Computed formation energy and band gap for crystals of two elements

The table lists the calculated formation energy and band gap of 9 crystals of two elements, obtained with vdW-DF2 in SIESTA 5.4.2.

| crystal | formation energy (eV/atom) | band gap (eV) |
|---|---|---|
| TaCu (R-3m) | 0.233 | 0.000 |
| AuO2 (Fd-3m) | 0.229 | 0.000 |
| Mg2Si (antifluorite) | −0.166 | 0.239 |
| V2N (I4_1/amd) | −0.905 | 0.000 |
| NiO2 (P6_3/mmc) | −0.909 | 0.753 |
| ZnO (zinc blende) | −1.737 | 0.858 |
| MgO (zinc blende) | −3.036 | 3.478 |
| Ta2O5 (Cmmm) | −3.206 | 2.034 |
| Ta2O5 (Pmmn) | −3.207 | 2.230 |

A larger band gap mostly goes with a lower formation energy. Compared with V2N, Mg2Si has the larger band gap (0.239 eV against 0.000 eV), yet its formation energy is higher, at −0.166 eV/atom against −0.905 eV/atom. For the 6 crystals that contain oxygen, the mean band gap is 1.559 eV, compared with 0.080 eV for the rest.